# Calculated elastic constant C12 and mean nearest-neighbour distance for crystals of two elements

So what we're looking at is elastic constant C12 and mean nearest-neighbour distance for 13 crystals of two elements, all calculated with PET-MAD-S 1.6 in UPET.

```
crystal     structure  C12 (GPa)  mean nearest-neighbour distance (Å)
Mg2Ge    antifluorite       22.9                                2.757
CdTe         wurtzite       30.6                                2.839
Na2O            Pn-3m       35.2                                2.154
ThAs        CsCl type       47.2                                3.151
SiGe             R-3m       48.0                                2.374
CaCu2          I4/mmm       55.6                                2.634
MgRh        CsCl type       75.9                                2.673
AlRh        CsCl type      107.9                                2.581
Cu3Pd      Cu3Au type      117.1                                2.595
TaW7            P-4m2      130.2                                2.612
SiO2           rutile      176.5                                1.759
WC           wurtzite      200.4                                1.981
MoC       zinc blende      215.6                                2.027
```

There's a tendency here in the other direction. Where the mean nearest-neighbour distance is larger, the elastic constant C12 is usually lower. Not every crystal fits, though. MgRh has a mean nearest-neighbour distance of 2.673 Å against 2.154 Å for Na2O, but its elastic constant C12, at 75.9 GPa, is higher than the 35.2 GPa of Na2O. Among these crystals, MoC has the highest elastic constant C12, 215.6 GPa, while Mg2Ge has the lowest, 22.9 GPa.